## Surface energy and mean nearest-neighbour distance for films with (100) faces

The table below gives the surface energy and mean nearest-neighbour distance of 9 films with (100) faces, which I calculated with MACE-MPA-0 in MACE.

```
crystal          crystal structure    film  surface energy (J/m²)  mean nearest-neighbour distance (Å)
Mg3Zn2O5(100)                 C2/m  12.9 Å                  2.085                               2.0433
Ni5Pd(100)                    C2/m  11.3 Å                  2.496                               2.4516
TiMoSi2Ge2(100)                 C2   6.3 Å                  1.573                               2.5577
W2MoSi6(100)                  C2/m  11.7 Å                  2.245                               2.5700
PdPtW(100)                    Imm2   4.1 Å                  2.715                               2.6422
HfAl3(100)                  I4/mmm   4.0 Å                  1.579                               2.7835
ZrGeTe(100)                 P4/nmm   9.6 Å                  1.057                               2.8323
Ca3Au(100)                    Pnma   7.8 Å                  0.496                               3.1279
Sr2Pb3(100)                 P4/mbm   8.4 Å                  0.464                               3.2530
```

The mean nearest-neighbour distance ranges from 2.0433 Å for Mg3Zn2O5(100) to 3.2530 Å for Sr2Pb3(100). As a rule, a higher surface energy goes with a smaller mean nearest-neighbour distance here, with some exceptions. The tendency does not hold for PdPtW(100) and Mg3Zn2O5(100). Although PdPtW(100) has the higher surface energy, 2.715 J/m² compared with 2.085 J/m², its mean nearest-neighbour distance of 2.6422 Å is larger than the 2.0433 Å of Mg3Zn2O5(100).